Table of calculated maximum atomic spin moment and degree of spin polarisation near the Fermi level for crystals of space group P-4m2

The following table contains 7 crystals of space group P-4m2. For each, the maximum atomic spin moment and degree of spin polarisation near the Fermi level were computed with LDA in FLEUR. The crystal structures used in these calculations had previously been relaxed with PBE.

| crystal | max. spin moment of an atom (μB) | degree of spin polarisation (%) |
|---|---|---|
| Mn3Fe3Pt2 | 2.5 | 8.01 |
| MnFeNi3Pd3 | 3.4 | 44.09 |
| Fe2Co3Ni3 | 2.7 | 52.14 |
| Fe3Ni3Pt2 | 2.8 | 52.53 |
| Fe2Ni3Pt3 | 3.0 | 55.98 |
| TiNbO4 | 0.4 | 67.43 |
| Fe2Ni3Au3 | 2.9 | 75.71 |

No crystal in the table exceeds the degree of spin polarisation near the Fermi level of Fe2Ni3Au3, which is 75.71 %, and none falls below that of Mn3Fe3Pt2, which is 8.01 %. Sorting the crystals by degree of spin polarisation near the Fermi level does not bring out any consistent trend in the maximum atomic spin moment. Dividing the table into the 3 crystals that contain platinum and the remainder gives mean degrees of spin polarisation near the Fermi level of 38.84 % and 59.84 %, respectively.